Crystals that contain cadmium and their volume per atom, band gap and effective electron mass

The table holds 6 crystals that contain cadmium. It lists their volume per atom, band gap and effective electron mass. VASP was used to compute these with PBE+D3(BJ)+U.

```
crystal               volume per atom (Å³)  band gap (eV)  electron mass (mₑ)
MgZn2CdS4 (P3m1)                     21.06          1.899                0.20
Mg2Zn3CdSe6 (P31m)                   24.45          1.611                0.14
Mg2Zn3CdSe3S3 (P31m)                 22.61          1.531                0.18
MgZn3Cd2Se6 (P31m)                   24.89          1.240                0.12
MgZn3Cd2Se3S3 (P31m)                 23.04          1.134                0.15
Li4ZnCd3As4 (P-43m)                  19.10          0.374                0.04
```

The effective electron mass mostly grows with the band gap. A few crystals may break this pattern. Compare Mg2Zn3CdSe6 with Mg2Zn3CdSe3S3. The band gap is larger for Mg2Zn3CdSe6, at 1.611 eV against 1.531 eV. The effective electron mass of Mg2Zn3CdSe6, 0.14 mₑ, is nevertheless smaller than that of Mg2Zn3CdSe3S3, 0.18 mₑ. Among the crystals here, 3 contain sulfur. For these, the effective electron mass averages 0.18 mₑ. For all others it averages 0.10 mₑ.